# Calculated linear thermal expansion coefficient at 300 K, volume per atom and Poisson's ratio of crystals that contain selenium

We calculate the linear thermal expansion coefficient at 300 K, volume per atom and Poisson's ratio of 10 crystals that contain selenium with PBEsol, using VASP, and collect the results in the table below.

| crystal | structure | linear thermal expansion at 300 K (×10⁻⁶/K) | volume per atom (Å³) | Poisson's ratio |
|---|---|---|---|---|
| ZnHg3Se4 | P-43m | 4.41 | 27.21 | 0.361 |
| Cu2HgSiSe4 | I-42m | 7.41 | 22.13 | 0.340 |
| ZnCd2Te2Se | P3m1 | 6.41 | 30.07 | 0.339 |
| Zn4Se3O | P-43m | 7.53 | 19.33 | 0.334 |
| ZnCu2SiSe4 | I-42m | 7.59 | 20.81 | 0.321 |
| ZnBe3Se4 | P-43m | 7.15 | 18.24 | 0.253 |
| HfSe | WC type | 7.64 | 18.75 | 0.251 |
| RbLiSe | P4/nmm | 28.59 | 25.79 | 0.249 |
| GeSnSeS | R3m | 13.80 | 22.81 | 0.244 |
| Ca2SeS | P4/mmm | 14.46 | 23.90 | 0.225 |

For Poisson's ratio, the values run between 0.225 for Ca2SeS and 0.361 for ZnHg3Se4. As a rule, where the Poisson's ratio is higher, the linear thermal expansion coefficient at 300 K is smaller. Compare Zn4Se3O with ZnBe3Se4: Zn4Se3O has the higher Poisson's ratio, 0.334 against 0.253, while its linear thermal expansion coefficient at 300 K of 7.53 ×10⁻⁶/K is larger than the 7.15 ×10⁻⁶/K of ZnBe3Se4. HfSe and RbLiSe show that a similar Poisson's ratio (0.251 and 0.249) can go with clearly different linear thermal expansion coefficients at 300 K (7.64 ×10⁻⁶/K and 28.59 ×10⁻⁶/K).